### Calculated volume per atom, formation energy and net spin moment per atom of crystals of three elements

This table covers 7 crystals of three elements. The volume per atom, formation energy and net spin moment per atom shown for each were calculated with PBEsol, with VASP 6.6.1 as the code.

```
crystal    structure  volume per atom (Å³)  formation energy (eV/atom)  net moment per atom (μB)
Fe2Co3Cu3      P-4m2                10.955                        0.11                      1.26
TiCo8Mo3       P-4m2                11.629                       −0.08                      0.30
Mn3Ni3Sn2       P4mm                13.242                       −0.04                      1.07
BeCu3O4         P3m1                 9.742                       −0.99                      0.02
NaMo2O4       spinel                12.155                       −1.64                      0.39
Cr2AgTe4      spinel                25.611                       −0.14                      0.78
Al4Co3Ni       Im-3m                11.394                       −0.63                      0.09
```

- Of all the crystals listed, Fe2Co3Cu3 has the largest net spin moment per atom at 1.26 μB, while BeCu3O4 has the smallest at 0.02 μB.
- On the whole, the net spin moment per atom goes up with the formation energy: where the formation energy is higher, the net spin moment per atom is mostly larger too.
- The trend does not hold for Al4Co3Ni and NaMo2O4. The formation energy is −0.63 eV/atom for Al4Co3Ni and −1.64 eV/atom for NaMo2O4, while the net spin moment per atom is 0.09 μB for Al4Co3Ni, which is smaller than the 0.39 μB of NaMo2O4.